# Calculated change in volume per atom and gap between filled and empty levels of platinum-doped crystals that contain selenium

We list below the change in volume per atom and gap between filled and empty levels of 6 platinum-doped crystals that contain selenium. None of these numbers is measured: all come from r2SCAN+rVV10 calculations run in the unnamed plane-wave code.

\begin{tabular}{lrrrr}
\hline
crystal & crystal structure & defect & change in volume (\%) & gap between filled and empty levels (eV) \\
\hline
MgSe & zinc blende & Pt-doped, cell of 54 atoms & -0.3 & 0.00 \\
Cu2ZnSnSe4 & I-42m & Pt-doped, cell of 32 atoms & -1.9 & 0.00 \\
InSe & R3m & Pt-doped, cell of 28 atoms & -1.1 & 0.00 \\
MoSe2 & P6\_3/mmc & Pt-doped, cell of 24 atoms & 1.8 & 0.24 \\
HgSe & P3\_221 & Pt-doped, cell of 24 atoms & -3.3 & 0.50 \\
HfSe2 & CdI2 type & Pt-doped, cell of 27 atoms & -0.9 & 0.83 \\
\hline
\end{tabular}

Knowing the gap between filled and empty levels of a crystal in this table tells us little about its change in volume per atom.